**Results for crystals of space group P-43m that contain oxygen: lattice parameter a and density**

This table lists the lattice parameter a and density of 8 crystals of space group P-43m that contain oxygen, calculated with MACE-MPA-0 in MACE 0.3.16. No calculation is needed for the mean atomic mass, since the formula fixes it.

```
crystal,mean atomic mass (u),a (Å),density (g/cm³)
Hf3TiO8,59,5.0735,9.0
ZnCd3O4,58,5.0082,6.2
Zn4TeO3,55,4.9774,5.9
Y4MgP4O,52,6.0066,4.0
LaZn3O4,50,4.9185,5.6
Zr4H7O,32,4.8637,5.6
TiSi3O8,22,4.5943,4.5
KLi7O4,13,4.9619,2.1
```

On the whole, a higher mean atomic mass goes along with a larger lattice parameter a in this table. Compare ZnCd3O4 with Y4MgP4O. Although the mean atomic mass of ZnCd3O4 is higher (58 u against 52 u), its lattice parameter a is smaller, at 5.0082 Å against 6.0066 Å. The lattice parameter a ranges from 4.5943 Å for TiSi3O8 up to 6.0066 Å for Y4MgP4O.